## Calculated surface energy and electron affinity of films with (110) faces

The following table holds calculated values. It gives the surface energy and electron affinity for 19 films with (110) faces. The calculations used PBE in GPAW.

| crystal | crystal structure | film | surface energy (J/m²) | electron affinity (eV) |
|---|---|---|---|---|
| ZnF2(110) | rutile | 6.8 Å | 0.334 | 5.118 |
| BaS(110) | rock salt | 13.7 Å | 0.647 | 1.941 |
| MgSiN2(110) | I-42d | 4.9 Å | 2.004 | 3.029 |
| SrCa2F6(110) | Immm | 13.0 Å | 0.332 | 1.369 |
| Lu2Si2O7(110) | C2/m | 5.3 Å | 1.032 | 2.842 |
| HfSiO4(110) | F-43m | 8.8 Å | 1.523 | 5.199 |
| HfSnO4(110) | I4_1md | 7.3 Å | 1.188 | 5.473 |
| YScInN3(110) | I4mm | 4.7 Å | 0.833 | 3.050 |
| SnSiO4(110) | C222_1 | 10.5 Å | 0.494 | 5.865 |
| ZnS(110) | zinc blende | 11.6 Å | 0.421 | 3.790 |
| AgPS3(110) | C2/m | 17.0 Å | 0.045 | 4.287 |
| Cs2PbCl6(110) | Fm-3m | 15.3 Å | 0.073 | 5.818 |
| TaAlO4(110) | I4_1md | 6.9 Å | 1.175 | 4.775 |
| LiMgAs(110) | half-Heusler | 11.0 Å | 0.654 | 3.187 |
| SiSnC2(110) | I-42d | 6.7 Å | 2.232 | 4.472 |
| CuCl(110) | zinc blende | 3.8 Å | 0.034 | 3.350 |
| CuBS2(110) | I-42d | 5.3 Å | 0.248 | 4.389 |
| KBH4(110) | F-43m | 11.9 Å | 0.205 | 1.211 |
| SnS(110) | Pnma | 3.8 Å | 0.285 | 4.032 |

No clear link between the surface energy and the electron affinity appears in this table. SiSnC2(110) has the highest surface energy in the table, at 2.232 J/m². CuCl(110) has the lowest, at 0.034 J/m².

The mean surface energy is 1.457 J/m² for the 5 crystals that contain silicon. It is 0.462 J/m² for all other crystals. The surface energy is almost equal for ZnF2(110) (0.334 J/m²) and SrCa2F6(110) (0.332 J/m²). The electron affinity is not. It is 5.118 eV for ZnF2(110) and 1.369 eV for SrCa2F6(110).